**Young's modulus, density and volume per atom of crystals that contain scandium**

The Young's modulus, density and volume per atom of 12 crystals that contain scandium were calculated with AM05 in SIESTA and are listed below.

| crystal | structure | Young's modulus (GPa) | density (g/cm³) | volume per atom (Å³) |
|---|---|---|---|---|
| ScAlN2 | R-3m | 400.9 | 4.24 | 9.784 |
| ScN | rock salt | 393.9 | 4.37 | 11.197 |
| ScGaN2 | R-3m | 287.4 | 5.71 | 10.371 |
| ScN | P6_3/mmc | 192.7 | 3.70 | 13.236 |
| Sc2GaInO6 | R-3 | 169.5 | 5.00 | 12.299 |
| YScCu2 | P4/mmm | 107.6 | 5.95 | 18.204 |
| ScAg | CsCl type | 95.4 | 6.55 | 19.362 |
| ScIn2Cu3O6 | C2/m | 92.3 | 5.73 | 13.552 |
| Sc2SeO2 | I4/mmm | 90.2 | 4.59 | 14.529 |
| KMgScN2 | P-4m2 | 59.3 | 2.37 | 19.075 |
| ScSb | P6_3/mmc | 31.3 | 4.49 | 30.827 |
| Rb2ScInSe4 | I-42m | 28.1 | 4.37 | 30.731 |

ScAlN2 has the highest Young's modulus in the table, 400.9 GPa, and Rb2ScInSe4 the lowest, 28.1 GPa. The Young's modulus tends to be lower where the volume per atom is larger. This does not hold for YScCu2 and ScIn2Cu3O6. The volume per atom of YScCu2, 18.204 Å³, exceeds the 13.552 Å³ of ScIn2Cu3O6, but the Young's modulus of YScCu2 is higher: 107.6 GPa against 92.3 GPa.